**Table of formation energy and effective hole mass for crystals of three elements**

PBE calculations in VASP gave the formation energy and effective hole mass listed here for 14 crystals of three elements.

```
crystal	formation energy (eV/atom)	hole mass (mₑ)
Ga2InP3 (Cmc2_1)	-0.34	0.21
Sn2TeS (Pm)	-0.31	0.29
Ga5InN6 (Cm)	-0.34	0.37
Cd2As3I (C2/c)	-0.24	0.51
GaAuS3 (C2/c)	-0.17	0.78
Cs3PBr6 (Fm-3m)	-1.26	0.80
WPbO4 (I4_1/amd)	-1.92	0.82
Nb2Pd3S8 (Pbam)	-0.72	0.83
Al5AgS8 (F-43m)	-0.95	1.06
NaLiS2 (P-6m2)	-0.85	1.56
HfSn3O8 (Cmmm)	-2.10	1.63
ZnRh2O4 (spinel)	-0.95	2.36
Zn2GeO3 (P6_3mc)	-1.16	2.96
Li6CoO4 (P4_2/nmc)	-1.67	4.36
```

In most pairs of crystals, the one with the larger effective hole mass had the lower formation energy. Against this tendency, ZnRh2O4 had a larger effective hole mass than WPbO4 (2.36 mₑ and 0.82 mₑ) but a higher formation energy (-0.95 eV/atom and -1.92 eV/atom). The largest effective hole mass was found for Li6CoO4, at 4.36 mₑ. The smallest effective hole mass was that of Ga2InP3, at 0.21 mₑ.